## Crystals of space group P4/mmm that contain oxygen, calculated mean nearest-neighbour distance and net spin moment per atom

The table lists mean nearest-neighbour distance and net spin moment per atom for 16 crystals of space group P4/mmm that contain oxygen, calculated with r2SCAN in VASP 6.6.1.

```
crystal     mean nearest-neighbour distance (Å)  net moment per atom (μB)
Ba2ZrRuO6                                 2.199                      0.22
Sr3Zr2RuO9                                2.188                      0.14
Ba2NbRuO6                                 2.160                      0.12
Ba2TaRuO6                                 2.156                      0.11
Sr2FeBiO6                                 2.151                      0.45
SrFeO2                                    2.150                      0.00
Ba2TiVO6                                  2.141                      0.10
TaFePb2O6                                 2.121                      0.48
Sr2TaRuO6                                 2.119                      0.11
MgFeO2                                    2.110                      1.00
Sr2TiVO6                                  2.094                      0.10
SrLuFe2O5                                 2.090                      0.95
BaFe2SnO6                                 2.087                      0.78
CaFeO2                                    2.082                      0.90
LaTiAl2O6                                 1.975                      0.10
SrNi3O4                                   1.962                      0.30
```

Of all entries, MgFeO2 has the largest net spin moment per atom (1.00 μB) and SrFeO2 the smallest (0.00 μB). Net spin moment per atom and mean nearest-neighbour distance are not clearly related in these data. The 7 crystals that contain iron have a mean net spin moment per atom of 0.65 μB. The others average 0.14 μB. In the series MgFeO2 1.00 μB, CaFeO2 0.90 μB, SrFeO2 0.00 μB, one element moves down its group and the net spin moment per atom falls at each step.